Each of the 11 crystals of space group R3m below appears with its maximum zone-centre phonon frequency without LO shift and bulk modulus. The values come from calculations with SevenNet-l3i5 in SevenNet 0.13.0.

| crystal | max. phonon at Γ, no LO shift (cm⁻¹) | bulk modulus (GPa) |
|---|---|---|
| Zn5Hg2SeS6 | 316.10 | 60 |
| GaCuO2 | 564.38 | 101 |
| AlAgAu | 301.00 | 103 |
| Zr7NbC4 | 600.82 | 120 |
| HfNbPb2O6 | 710.70 | 131 |
| GaInFeO4 | 575.50 | 133 |
| CoRuSi2Sb2 | 288.40 | 133 |
| TiNbSiC | 538.49 | 157 |
| ZrNbSiC | 544.88 | 169 |
| HfNbSiC | 542.60 | 171 |
| Hf2TaNb2C5 | 648.92 | 278 |

In this set, the bulk modulus does not follow the maximum zone-centre phonon frequency without LO shift in any recognizable way.